In this example, SevenNet 0.13.0 and SevenNet-0 were used to calculate the elastic constant C13, elastic constant C11 and bulk modulus for 14 crystals of three elements, and the results are collected in the table below. Keep in mind that the mean atomic mass needs no calculation of this kind, since the formula already fixes it.

| crystal | C13 (GPa) | C11 (GPa) | mean atomic mass (u) | bulk modulus (GPa) |
|---|---|---|---|---|
| Cd2SeS (R3m) | 34.3 | 70 | 83.96 | 47.22 |
| Fe2Ni5Ir (I4/mmm) | 142.8 | 260 | 74.67 | 166.08 |
| MgNiO2 (P3m1) | 101.9 | 259 | 28.75 | 154.90 |
| TiSiC2 (R3m) | 129.7 | 315 | 24.99 | 190.73 |
| In7Cu4Sb (R3m) | 49.5 | 71 | 98.31 | 56.32 |
| CuInS2 (P6_3/mmc) | 42.5 | 63 | 60.62 | 54.31 |
| ZrHf4Al3 (P-6m2) | 98.8 | 131 | 110.77 | 110.37 |
| MgCdO2 (P-4m2) | 92.7 | 156 | 42.18 | 102.22 |
| AlIn4Sb5 (I-4) | 32.9 | 54 | 109.51 | 39.50 |
| GaSbO4 (P3_121) | 17.5 | 33 | 42.58 | 25.11 |
| GaInSe3 (P6_3/mmc) | 40.1 | 70 | 84.29 | 53.53 |
| HfNbO4 (P-4m2) | 71.9 | 268 | 55.90 | 152.07 |
| AlFeNi6 (P4/mmm) | 165.8 | 283 | 54.37 | 186.29 |
| Mn2FePt9 (P4/mmm) | 204.3 | 268 | 160.12 | 225.49 |

As a general pattern, the elastic constant C11 tends to be higher where the bulk modulus is higher. Some crystals may not follow it. Not every pair follows it. Compare Fe2Ni5Ir and HfNbO4: the bulk modulus of Fe2Ni5Ir is 166.08 GPa, that of HfNbO4 is 152.07 GPa, but for the elastic constant C11 we find 260 GPa for Fe2Ni5Ir and 268 GPa for HfNbO4, so the elastic constant C11 of Fe2Ni5Ir is lower.